### Calculated band gap, electron affinity and ionisation energy of films with (11-20) faces that contain germanium

The table below lists the band gap, electron affinity and ionisation energy of 7 films with (11-20) faces that contain germanium, as calculated with LDA in SIESTA 5.4.2. The crystal structures used here had previously been relaxed with PBEsol.

| crystal | crystal structure | film | band gap (eV) | electron affinity (eV) | ionisation energy (eV) |
|---|---|---|---|---|---|
| SiGe(11-20) | wurtzite | 5.9 Å, H-capped | 2.14 | 3.048 | 5.191 |
| Si3Ge(11-20) | P3m1 | 7.7 Å, H-capped | 1.62 | 3.300 | 4.921 |
| Si2Ge(11-20) | P-3m1 | 5.8 Å, H-capped | 1.41 | 3.419 | 4.828 |
| Si3Ge2Sn(11-20) | P3m1 | 8.1 Å, H-capped | 1.18 | 3.511 | 4.694 |
| Ge3Sn(11-20) | R3m | 6.3 Å, H-capped | 1.03 | 3.630 | 4.663 |
| Ge(11-20) | P6_3/mmc | 12.0 Å, H-capped | 0.94 | 3.465 | 4.402 |
| GeSnTeSe(11-20) | R3m | 6.3 Å | 0.44 | 4.308 | 4.743 |

On the whole, crystals with a larger band gap have a smaller electron affinity. One exception is Si3Ge2Sn(11-20). Its band gap of 1.18 eV exceeds the 0.94 eV of Ge(11-20), while its electron affinity, at 3.511 eV, is larger than that of Ge(11-20), at 3.465 eV. Among these crystals, SiGe(11-20) has the largest band gap and GeSnTeSe(11-20) the smallest.